### The Young's modulus, lattice parameter a and Poisson's ratio of crystals of the CsCl type

Here we summarize PET-OMat-S calculations in UPET of the Young's modulus, lattice parameter a and Poisson's ratio for 14 crystals of the CsCl type.

```
crystal  Young's modulus (GPa)   a (Å)  Poisson's ratio
ZrTa                     25.29  3.4424            0.464
HfPd                     53.45  3.3228            0.440
PtBi                     39.68  3.5205            0.439
MnW                     126.60  2.9999            0.411
VCr                     114.82  2.9145            0.407
MnHg                     55.01  3.3314            0.386
NbCo                    124.66  3.0928            0.383
MnNi                    133.83  2.9124            0.362
RuGe                    179.95  3.0354            0.350
MnCd                     64.95  3.3065            0.348
ScCu                     96.34  3.2505            0.313
SrCa                     14.78  4.5649            0.303
MgSc                     60.05  3.5968            0.287
HfRu                    253.18  3.2423            0.283
```

On the whole, a higher Young's modulus goes with a smaller lattice parameter a, but not in every case. The trend does not hold for HfRu and VCr. With 253.18 GPa against 114.82 GPa, HfRu has the higher Young's modulus, and still its lattice parameter a, at 3.2423 Å, is larger than that of VCr, at 2.9145 Å. Comparing MgSc with ZrTa gives a further exception. The Young's modulus is higher for MgSc (60.05 GPa against 25.29 GPa), but the lattice parameter a of MgSc is larger (3.5968 Å against 3.4424 Å). The lattice parameter a spans from 2.9124 Å for MnNi to 4.5649 Å for SrCa.